The table below lists the density, bulk modulus and elastic constant C33 of 7 crystals that contain aluminium, calculated with PBEsol in the unnamed code.

| crystal | structure | density (g/cm³) | bulk modulus (GPa) | C33 (GPa) |
|---|---|---|---|---|
| Mn6AlCuC2 | P4/mmm | 6.89 | 201 | 404.2 |
| AlIn3N4 | R3m | 6.25 | 147 | 292.9 |
| NbAl5Pt2 | I4/mmm | 8.45 | 145 | 236.4 |
| AlInAsP | P3m1 | 4.28 | 69 | 140.5 |
| Ti2AlCu | P4mm | 5.21 | 128 | 181.8 |
| AlIn5N6 | P31m | 6.54 | 146 | 248.6 |
| Al4PN3 | P3m1 | 3.01 | 151 | 275.7 |

If the crystals are compared in pairs, the one with the higher bulk modulus usually also has the higher elastic constant C33. The trend does not hold everywhere. Compare Al4PN3 and AlIn3N4, with a bulk modulus of 151 GPa and 147 GPa respectively. Although Al4PN3 has the higher bulk modulus, its elastic constant C33 of 275.7 GPa is lower than the 292.9 GPa found for AlIn3N4. Of the crystals in the table, Mn6AlCuC2 has the highest bulk modulus (201 GPa) and AlInAsP the lowest bulk modulus (69 GPa). For the 3 crystals that contain indium, the mean bulk modulus comes to 121 GPa. For all other crystals it is 156 GPa.